Point defects in crystals that contain selenium: maximum shift of a host atom, density of states near the Fermi level and outward shift of the neighbours

We calculated the maximum shift of a host atom, density of states near the Fermi level and outward shift of the neighbours of 8 point defects in crystals that contain selenium. The method was PBE. The calculations ran in VASP.

| crystal | crystal structure | defect | max. shift of a host atom (Å) | DOS within 0.4 eV of the Fermi level (states/eV per atom) | mean outward shift of neighbours (Å) |
|---|---|---|---|---|---|
| PdPtTe2Se2 | Pm | Pt vacancy, cell of 23 atoms | 0.48 | 0.45 | 0.15 |
| NiAsSe | P2_13 | Ni-on-As antisite, cell of 24 atoms | 0.24 | 0.59 | 0.00 |
| AgSnSe2 | R-3m | Sn vacancy, cell of 27 atoms | 0.17 | 0.37 | 0.15 |
| PdSe2 | Pa-3 | Se vacancy, cell of 23 atoms | 0.15 | 0.61 | 0.02 |
| Mg4P2Se | P4/mmm | Mg vacancy (next to 2 P and 2 Se), cell of 27 atoms | 0.15 | 0.47 | 0.11 |
| YPbPSe | P4/mmm | P-on-Se antisite, cell of 32 atoms | 0.12 | 0.15 | -0.11 |
| AgSe | zinc blende | Se-on-Ag antisite, cell of 32 atoms | 0.07 | 0.78 | -0.03 |
| LaSe | rock salt | La vacancy, cell of 31 atoms | 0.02 | 0.57 | -0.02 |

Crystals with a larger outward shift of the neighbours mostly have a larger maximum shift of a host atom as well. Not every pair follows the trend. For the Mg vacancy in Mg4P2Se, the outward shift of the neighbours is 0.11 Å and the maximum shift of a host atom is 0.15 Å. For the Ni-on-As antisite in NiAsSe, they are 0.00 Å and 0.24 Å. So the Mg vacancy in Mg4P2Se has the larger outward shift of the neighbours but the smaller maximum shift of a host atom.